For 8 crystals of space group C2/c, density, volume per atom and band gap were computed. The method was PBEsol, and the program was VASP. The table shows the results.

```
crystal  density (g/cm³)  volume per atom (Å³)  band gap (eV)
MgC2               2.247                 11.91            2.8
K2CO3              2.464                 15.53            3.9
VPO5               3.382                 11.36            1.3
RbLiF2             3.487                 15.53            6.4
NbPO5              3.740                 12.93            3.0
TaPO5              5.361                 12.92            3.6
ScAuO3             7.590                 12.69            1.0
Ni5Ge3             8.851                 11.99            0.0
```

Going down the group, the volume per atom changes direction: VPO5 11.36 Å³, NbPO5 12.93 Å³, TaPO5 12.92 Å³. A larger band gap mostly goes with a larger volume per atom. MgC2 and ScAuO3 break the trend. The band gap is larger for MgC2 (2.8 eV) than for ScAuO3 (1.0 eV). The volume per atom is smaller for MgC2 (11.91 Å³) than for ScAuO3 (12.69 Å³).

Band gaps calculated with PBEsol are usually smaller than measured ones.